Calculated Fermi velocity and c-axis phonon-limited resistivity at 300 K of crystals of space group P-6m2

For 9 crystals of space group P-6m2 we calculated the Fermi velocity and c-axis phonon-limited resistivity at 300 K with r2SCAN in the unnamed plane-wave code, and the results are in the table below.

\begin{tabular}{lrr}
\hline
crystal & mean Fermi velocity (×10⁵ m/s) & c-axis phonon-limited resistivity at 300 K (μΩ cm) \\
\hline
Zn3Pt & 8.0 & 7.6 \\
RhRu3 & 5.7 & 11.3 \\
Mo2SbP & 5.0 & 16.6 \\
PtIr3 & 4.3 & 17.3 \\
PtRu3 & 5.2 & 17.5 \\
Mo2BAs & 4.4 & 22.3 \\
TaVN2 & 3.0 & 24.2 \\
LaAlSi & 4.4 & 43.2 \\
NbWC2 & 3.8 & 95.4 \\
\hline
\end{tabular}

The c-axis phonon-limited resistivity at 300 K ranges from 7.6 μΩ cm for Zn3Pt up to 95.4 μΩ cm for NbWC2. There is a rough trend that the Fermi velocity is lower where the c-axis phonon-limited resistivity at 300 K is higher. Mo2BAs and PtIr3 do not follow this. The c-axis phonon-limited resistivity at 300 K of Mo2BAs is higher (22.3 μΩ cm versus 17.3 μΩ cm), but its Fermi velocity of 4.4 ×10⁵ m/s is higher than the 4.3 ×10⁵ m/s of PtIr3.